# Table of formation energy, density and mean nearest-neighbour distance for crystals of space group Amm2

The following formation energy, density and mean nearest-neighbour distance of 14 crystals of space group Amm2 were calculated with SIESTA at the revPBE level. Densities here are likely slightly too low, because revPBE usually gives volumes slightly larger than measured.

```
crystal      formation energy (eV/atom)  density (g/cm³)  mean nearest-neighbour distance (Å)
Ni5CuSb2                        -0.0049              9.0                                 2.59
Ni5CuBi2                         0.2297             10.5                                 2.57
ZrTaSi4                         -0.4343              6.6                                 2.57
ZrTiSi4                         -0.5819              4.4                                 2.56
TiVSi4                          -0.3931              4.2                                 2.50
Ni3Pd2RuSi3                     -0.5497              8.2                                 2.36
Y2Re4SiGeC2                     -0.3842             10.7                                 2.22
La2YScO6                        -3.3994              5.4                                 2.22
BaCaHf2O6                       -3.2693              7.2                                 2.18
Ba2ZrTiO6                       -3.1881              5.7                                 2.15
ZrHfTi6N8                       -1.7619              6.6                                 2.15
La2YAlO6                        -3.2218              5.5                                 2.15
KNbO3                           -2.4503              4.3                                 2.08
SrCaTi2O6                       -3.1043              4.3                                 2.04
```

The mean nearest-neighbour distance tends to follow the formation energy: a higher formation energy usually comes with a larger mean nearest-neighbour distance. Compare KNbO3 with La2YScO6: the formation energy is -2.4503 eV/atom against -3.3994 eV/atom, while the mean nearest-neighbour distance is 2.08 Å against 2.22 Å, so the mean nearest-neighbour distance of KNbO3 is smaller despite its higher formation energy. The formation energies span -3.3994 eV/atom (La2YScO6) to 0.2297 eV/atom (Ni5CuBi2). The mean formation energy is -3.1055 eV/atom for the 6 crystals that contain oxygen and -0.4850 eV/atom for all others.